Data set: quasiparticle mass enhancement, maximum lasting d-shell moment and maximum instantaneous d-shell moment of crystals of space group Immm

The table below gives calculated quasiparticle mass enhancement, maximum lasting d-shell moment and maximum instantaneous d-shell moment for 9 crystals of space group Immm, obtained with PBEsol+DMFT as implemented in w2dynamics. The crystal structures had been relaxed beforehand with PBEsol, not with the method used for these calculations. The calculations assume a paramagnet at 600 K. The column giving mean atomic mass is obtained from each formula and is not an outcome of the calculations.

```
crystal   mass enhancement  mean atomic mass (u)  max. lasting moment of a d shell (μB)  max. instantaneous moment of a d shell (μB)
Al2Ni                  1.1                    38                                   0.01                                        0.964
Co3P4                  1.3                    43                                   0.16                                        1.378
VPt2                   1.3                   147                                   0.29                                        1.903
VCo2                   1.6                    56                                   0.35                                        1.858
Cr3P4                  1.3                    40                                   0.38                                        1.958
VCu2                   1.5                    59                                   0.57                                        2.037
Co4Ni                  2.2                    59                                   0.80                                        1.615
Mn5CoSi6               2.6                    42                                   1.18                                        2.169
Mn3B4                  3.0                    30                                   1.19                                        2.181
```

The values of quasiparticle mass enhancement span from 1.1 (Al2Ni) up to 3.0 (Mn3B4). As a rule, though not without exception, a larger maximum lasting d-shell moment is accompanied by a larger quasiparticle mass enhancement in this set. One counter-example is Cr3P4, whose maximum lasting d-shell moment of 0.38 μB is larger than the 0.35 μB of VCo2. Even so, its quasiparticle mass enhancement is smaller, at 1.3 compared with 1.6.